### Volume per atom and band gap across crystals that contain arsenic, calculated values

I ran r2SCAN calculations in VASP for 10 crystals that contain arsenic and collected their volume per atom and band gap in the table below.

| crystal | structure | volume per atom (Å³) | band gap (eV) |
|---|---|---|---|
| TaNbWMoAs8 | Cm | 17.6 | 0.0 |
| LiLaCdSbAs | Pmmm | 24.1 | 0.0 |
| InB2Bi2As | Cm | 22.4 | 0.0 |
| HfMoAs2O2 | C2/m | 16.4 | 0.0 |
| TaNbAs2 | R-3m | 18.1 | 0.0 |
| Ga2Sb3AsN4 | Imm2 | 17.6 | 0.0 |
| BAs | rock salt | 12.2 | 0.0 |
| AlGaAsN | Cm | 16.4 | 0.0 |
| Ca2ZnAs2 | I4/mmm | 28.2 | 0.5 |
| Sr3As2 | Fdd2 | 36.9 | 1.2 |

No crystal in the table exceeds Sr3As2 in volume per atom (36.9 Å³), and none falls below BAs (12.2 Å³). Band gap and volume per atom broadly move together. Most crystals with a larger band gap also have a larger volume per atom.